Below are the transverse speed of sound, mean nearest-neighbour distance and formation energy for 8 crystals that contain strontium. I obtained every value from PBEsol calculations run in VASP.

| crystal | structure | transverse speed of sound (km/s) | mean nearest-neighbour distance (Å) | formation energy (eV/atom) |
|---|---|---|---|---|
| SrLa3 | Cu3Au type | 1.575 | 3.746 | 0.14 |
| Sr3SiS | Imma | 2.092 | 2.916 | -0.98 |
| Sr2Au2AsP | P-6m2 | 2.226 | 2.776 | -0.93 |
| Sr2H2BrCl | P4mm | 2.370 | 2.678 | -1.57 |
| SrLiGaP2 | I-4m2 | 2.701 | 2.602 | -0.79 |
| SrAl2P2 | P6_3/mmc | 3.858 | 2.558 | -0.72 |
| BaSrScTaO6 | F-43m | 3.842 | 2.177 | -3.29 |
| SrGeO3 | cubic perovskite | 4.507 | 2.061 | -2.35 |

On the whole, a smaller mean nearest-neighbour distance is mostly found in the crystals whose transverse speed of sound is higher. I note an exception in SrAl2P2 compared with BaSrScTaO6: its transverse speed of sound is higher (3.858 km/s versus 3.842 km/s), while its mean nearest-neighbour distance is larger (2.558 Å versus 2.177 Å). Among these results, SrLa3 has the lowest transverse speed of sound (1.575 km/s) and SrGeO3 the highest transverse speed of sound (4.507 km/s).

I should add that these calculations say nothing about whether every one of these crystals can be made. Some exist only on paper.